**Density and maximum zone-centre phonon frequency without LO shift of crystals of two elements: calculated values**

The table lists the calculated density and maximum zone-centre phonon frequency without LO shift of 9 crystals of two elements, obtained at the PET-OMAD-S level with UPET. The column of mean atomic masses derived from the formulas, not from the calculations.

```
crystal   structure  density (g/cm³)  max. phonon at Γ, no LO shift (cm⁻¹)  mean atomic mass (u)
CO2           I-42d            3.199                               1067.66                 14.67
CsCl      CsCl type            4.167                                 90.67                 84.18
ZnF2         rutile            4.922                                501.87                 34.46
YAs       rock salt            5.726                                181.54                 81.91
PtP2           Pa-3            9.241                                489.07                 85.68
HfO2       P4_2/nmc           10.722                                654.39                 70.16
WP           I4_1md           12.486                                430.13                107.41
Ta3Mo4         C2/m           13.561                                263.43                132.38
ZrPt3    Cu3Au type           17.622                                169.84                169.12
```

Broadly, the crystals with the higher maximum zone-centre phonon frequencies without LO shift were those with the lower mean atomic masses. A counterexample came from Ta3Mo4 and CsCl: with 263.43 cm⁻¹ the maximum zone-centre phonon frequency without LO shift of Ta3Mo4 was higher than the 90.67 cm⁻¹ of CsCl, but its mean atomic mass of 132.38 u was higher than 84.18 u.